Point defects in crystals that contain selenium: maximum gap near the Fermi level, distance to the site's neighbours and change in volume per atom

Calculations with PBEsol in VASP were carried out for 8 point defects in crystals that contain selenium. The table lists the resulting maximum gap near the Fermi level, distance to the site's neighbours and change in volume per atom.

```
crystal,crystal structure,defect,max. gap near the Fermi level (eV),mean distance to neighbours (Å),change in volume (%)
La4Se3O4,Amm2,"P-doped, cell of 33 atoms",0.24,3.2628,-0.8
Cd4Te3Se,Amm2,12.5% Ga,0.24,2.7244,-0.3
ZnHgSeS,P3m1,"Bi-doped, cell of 36 atoms",0.30,2.7876,3.5
ZnCd3Te3Se,R3m,"Sb-doped, cell of 32 atoms",0.35,2.6444,-0.3
Cd2SeS,P-4m2,"I-doped, cell of 24 atoms",0.69,2.9897,3.8
Zn2SeS,P3m1,"25% As, +3% biaxial strain in the (0001) plane",1.00,2.4230,0.7
MgZn2Se3,P3m1,"Al-doped, cell of 24 atoms",1.35,2.4592,2.0
Mg3Te2Se,Imm2,"Al-doped, cell of 30 atoms",1.92,2.6116,-0.7
```

A larger maximum gap near the Fermi level mostly went together with a smaller distance to the site's neighbours. Against the tendency, I-doped Cd2SeS shows a larger maximum gap near the Fermi level than Cd4Te3Se with 12.5% Ga (0.69 eV vs. 0.24 eV), while its distance to the site's neighbours is larger (2.9897 Å vs. 2.7244 Å). The mean maximum gap near the Fermi level was 0.43 eV among the 3 crystals that contain cadmium and 0.96 eV among the rest.